The 11 crystals that contain strontium in the table below are compared by their density and mean nearest-neighbour distance, which were computed with UPET 0.3.1 at the PET-OMAD-S level. The column for mean atomic mass follows from the formula alone and is therefore not a calculated result.

```
crystal              mean atomic mass (u)  density (g/cm³)  mean nearest-neighbour distance (Å)
SrTiO3 (R3m)                           37            5.165                               2.0613
BaSrNbAlO6 (F-43m)                     44            6.026                               2.1115
SrGeTeS6 (P-31c)                       53            3.625                               2.4492
SrCaW2O6 (P4/mmm)                      59            7.944                               2.1352
SrMgSe2 (P4/mmm)                       67            4.362                               2.9491
Sr5Mg (R32)                            77            2.780                               3.9870
SrRh2 (cubic Laves)                    98            8.833                               2.8466
Sr3CaTe4 (Pm-3m)                      102            4.847                               3.2657
CsSr2AsI2 (P-6m2)                     106            4.490                               3.3357
BaSrPd4Sb4 (C2/m)                     114            7.980                               2.7774
SrPb3Te4 (Pm-3m)                      152            7.399                               3.2464
```

Of all the crystals in the table, Sr5Mg has the largest mean nearest-neighbour distance at 3.9870 Å, while SrTiO3 has the smallest mean nearest-neighbour distance at 2.0613 Å. Crystals with a larger mean nearest-neighbour distance tend to have a higher mean atomic mass as well, although this is a general tendency and not a strict rule. Not all crystals fit this pattern, as the case of Sr5Mg and BaSrPd4Sb4 shows: the mean nearest-neighbour distance of Sr5Mg is larger (3.9870 Å against 2.7774 Å), while its mean atomic mass is lower (77 u against 114 u). The crystals Sr3CaTe4 and SrPb3Te4 show that a similar mean nearest-neighbour distance does not mean a similar mean atomic mass, since their mean nearest-neighbour distance values are 3.2657 Å and 3.2464 Å but their mean atomic mass values are 102 u and 152 u. However, such calculations say nothing about whether all of these crystals can be made, and some exist only as theoretical structures.